For 12 crystals of space group Pm, the table gives the transverse speed of sound, shear modulus and longitudinal speed of sound as calculated with MACE-MPA-0. The calculations were run in MACE. Unlike the other columns, the mean atomic mass needs no calculation, since it is fixed by the formula alone.

```
crystal	transverse speed of sound (km/s)	shear modulus (GPa)	longitudinal speed of sound (km/s)	mean atomic mass (u)
TiAl3N4	4.90	83.50	8.927	23.11
Sc4AlIn3N8	4.33	110.38	7.513	41.46
Al3GaInAs2P3	3.18	37.26	5.980	50.83
ZrHfCoP	2.70	66.60	4.984	89.91
Ni2PtRuSi2Ge2	2.64	62.51	5.225	76.87
NiPd3Pt4Si8	2.62	67.14	5.140	86.43
MgCdO2	2.47	29.49	5.264	42.18
MgZn4Cd3O8	2.27	28.62	5.108	46.94
V5Ni4Pt4Ge3	1.98	44.61	4.448	92.98
Zn2BeHgTe4	1.85	20.48	3.528	106.35
Sb3As5Te6	1.65	16.85	3.040	107.53
Mg2GaIn2Hg	0.95	5.94	2.636	91.43
```

The shear modulus mostly follows the transverse speed of sound, so that a higher transverse speed of sound tends to come with a higher shear modulus. One exception is Al3GaInAs2P3 compared with NiPd3Pt4Si8: its transverse speed of sound is higher, 3.18 km/s against 2.62 km/s, but its shear modulus of 37.26 GPa is lower than the 67.14 GPa of NiPd3Pt4Si8.